## Table of mean nearest-neighbour distance, minimum optical phonon frequency and density of states near the Fermi level for crystals that contain platinum

For 7 crystals that contain platinum, the table gives the mean nearest-neighbour distance, minimum optical phonon frequency and density of states near the Fermi level as calculated with AM05 in SIESTA 5.4.2. Mean atomic masses are taken from the formulas, not from the calculations.

```
crystal,mean atomic mass (u),mean nearest-neighbour distance (Å),min. optical phonon at Γ (cm⁻¹),DOS within 0.2 eV of the Fermi level (states/eV per atom)
LiPtSi (half-Heusler),77,2.467,263.77,0.436
Al2Pt (antifluorite),83,2.558,242.10,0.390
AlPt2 (I4/mmm),139,2.590,81.07,0.366
Fe3Pt (Cu3Au type),91,2.592,144.96,1.139
Mg2PtSn (P6_3/mmc),91,2.713,54.42,0.205
ZnPt3 (Cu3Au type),163,2.734,118.44,0.842
TiPt3 (Cu3Au type),158,2.750,109.55,0.381
```

Of all entries, LiPtSi has the highest minimum optical phonon frequency and Mg2PtSn the lowest minimum optical phonon frequency, with 263.77 cm⁻¹ and 54.42 cm⁻¹. As a tendency, a higher density of states near the Fermi level is found together with a higher minimum optical phonon frequency. Against this tendency, LiPtSi has a higher minimum optical phonon frequency than Fe3Pt (263.77 cm⁻¹ and 144.96 cm⁻¹) and still a lower density of states near the Fermi level (0.436 states/eV per atom and 1.139 states/eV per atom).